We calculated the maximum zone-centre phonon frequency without LO shift, mean nearest-neighbour distance and Young's modulus of 7 crystals of space group Amm2 that contain oxygen with SevenNet-0, using SevenNet 0.13.0. The results are collected in the table.

```
crystal,"max. phonon at Γ, no LO shift (cm⁻¹)",mean nearest-neighbour distance (Å),Young's modulus (GPa)
Cd2SeSO8,1094,1.70,54.1
Mg2SeSO8,1129,1.65,94.8
MgZr4ZnO10,673,2.05,132.4
CaHf2PbO6,758,2.13,161.7
SrHf2PbO6,763,2.17,188.8
K2TiTeO6,683,2.05,192.1
BaHf2PbO6,760,2.20,192.4
```

Of the crystals in the table, BaHf2PbO6 has the highest Young's modulus (192.4 GPa) and Cd2SeSO8 the lowest (54.1 GPa). If one sorts the crystals by mean nearest-neighbour distance, the Young's modulus mostly increases along with it: a larger mean nearest-neighbour distance tends to come with a higher Young's modulus. One exception is CaHf2PbO6. Its mean nearest-neighbour distance is larger than that of K2TiTeO6 (2.13 Å against 2.05 Å), and still its Young's modulus, at 161.7 GPa, is lower than that of K2TiTeO6, at 192.1 GPa.